## Table of density, mean nearest-neighbour distance and formation energy for crystals of space group P3m1 that contain selenium

The table lists the density, mean nearest-neighbour distance and formation energy of 7 crystals of space group P3m1 that contain selenium, calculated with SevenNet-0 in SevenNet 0.13.0. The formula, not the calculation, gives the mean atomic mass.

```
crystal    density (g/cm³)  mean nearest-neighbour distance (Å)  formation energy (eV/atom)  mean atomic mass (u)
Cu2SeS               5.364                               2.3005                       -0.17                  59.5
Zn6SeS5              4.205                               2.3669                       -0.79                  52.6
Zn6TeSe5             5.142                               2.5007                       -0.67                  76.2
MgZnSe2              4.061                               2.5147                       -0.97                  61.9
MgCdSeS              3.888                               2.5587                       -0.98                  61.9
MgHg2SeS2            5.829                               2.5692                       -0.52                  94.8
MgCdSe2              4.295                               2.6270                       -0.94                  73.7
```

Of these crystals, MgCdSe2 has the largest mean nearest-neighbour distance, at 2.6270 Å, and Cu2SeS the smallest mean nearest-neighbour distance, at 2.3005 Å. The mean nearest-neighbour distance mostly follows the mean atomic mass, being larger in crystals whose mean atomic mass is higher. Against this, Zn6TeSe5 has a higher mean atomic mass than MgCdSeS (76.2 u against 61.9 u) but a smaller mean nearest-neighbour distance (2.5007 Å against 2.5587 Å).